Calculated formation energy, density and lattice parameter a for a set of crystals of the Cu3Au type that contain silver

Below are PET-OMat-S values of formation energy, density and lattice parameter a for 10 crystals of the Cu3Au type that contain silver, obtained with UPET 0.3.1.

| crystal | formation energy (eV/atom) | density (g/cm³) | a (Å) |
|---|---|---|---|
| CaAg3 | −0.14 | 7.1 | 4.4059 |
| CuAg3 | 0.07 | 9.8 | 4.0311 |
| Ag3Rh | 0.21 | 10.5 | 4.0655 |
| TiAg3 | 0.21 | 8.5 | 4.1648 |
| Nb3Ag | 0.25 | 8.8 | 4.1717 |
| Ta3Ag | 0.27 | 15.0 | 4.1590 |
| AgRh3 | 0.28 | 11.6 | 3.9037 |
| Co3Ag | 0.35 | 9.4 | 3.6933 |
| V3Ag | 0.36 | 7.5 | 3.8706 |
| AgW3 | 0.53 | 16.9 | 4.0149 |

Lattice parameter a and formation energy tend to move in opposite directions across the table. Compared with CuAg3, Nb3Ag has a larger lattice parameter a, 4.1717 Å against 4.0311 Å, but a higher formation energy, 0.25 eV/atom against 0.07 eV/atom. A further exception is AgW3: its lattice parameter a is larger than that of Co3Ag (4.0149 Å vs. 3.6933 Å), yet its formation energy is higher (0.53 eV/atom vs. 0.35 eV/atom). AgW3 has the highest formation energy (0.53 eV/atom), CaAg3 the lowest (−0.14 eV/atom). The lattice parameter a barely separates CuAg3 (4.0311 Å) from AgW3 (4.0149 Å), whereas the formation energy does: 0.07 eV/atom against 0.53 eV/atom.